We calculate the maximum zone-centre phonon frequency without LO shift, mean nearest-neighbour distance, density and minimum optical phonon frequency of 16 crystals that contain oxygen with MACE-MPA-0, using MACE, and collect the values in the table below.

| crystal | max. phonon at Γ, no LO shift (cm⁻¹) | mean nearest-neighbour distance (Å) | density (g/cm³) | min. optical phonon at Γ (cm⁻¹) |
|---|---|---|---|---|
| LaLuTa2O8 (C2) | 785.4 | 1.99 | 8.6 | 86.8 |
| CdNiO2 (Fd-3m) | 497.5 | 2.21 | 7.4 | 108.6 |
| NdAgO2 (I4_1/amd) | 350.4 | 2.41 | 7.3 | -33.7 |
| YScTa2O8 (C2) | 784.0 | 1.97 | 7.2 | 97.2 |
| YInPdO4 (I4mm) | 651.3 | 2.15 | 6.9 | -136.0 |
| BaSr2Sn3O9 (P-3m1) | 735.0 | 2.22 | 6.4 | -122.9 |
| GaIn2Cu3O6 (C2/m) | 643.8 | 1.93 | 6.1 | 76.6 |
| MgZn2HgO4 (Ima2) | 548.5 | 2.01 | 6.1 | 27.2 |
| SiGe2SnO8 (P2/m) | 806.9 | 1.89 | 5.8 | 143.2 |
| Mn2FeSnO6 (R3) | 539.4 | 2.02 | 5.5 | 138.4 |
| TiWO5 (Amm2) | 799.8 | 1.91 | 5.4 | -364.6 |
| Li2ZnGeO4 (C2/m) | 577.8 | 1.99 | 4.8 | 136.5 |
| CaNiO2 (R-3m) | 516.7 | 2.23 | 4.7 | 168.2 |
| MgCu3O4 (Amm2) | 559.7 | 1.94 | 4.7 | 46.0 |
| YTiAl2O6 (R3) | 685.7 | 1.96 | 4.6 | 154.7 |
| TiSiO4 (F-43m) | 1007.8 | 1.66 | 1.9 | -58.0 |

The largest mean nearest-neighbour distance belongs to NdAgO2 (2.41 Å), the smallest to TiSiO4 (1.66 Å). The table shows a tendency for the mean nearest-neighbour distance to decrease as the maximum zone-centre phonon frequency without LO shift increases. Counter to this tendency, the mean nearest-neighbour distance of BaSr2Sn3O9 (2.22 Å) is larger than that of MgCu3O4 (1.94 Å), even though the maximum zone-centre phonon frequency without LO shift of BaSr2Sn3O9 is higher (735.0 cm⁻¹ vs 559.7 cm⁻¹). In this table, a negative frequency denotes an imaginary mode. Such a mode shows that the crystal does not remain stable in the given structure.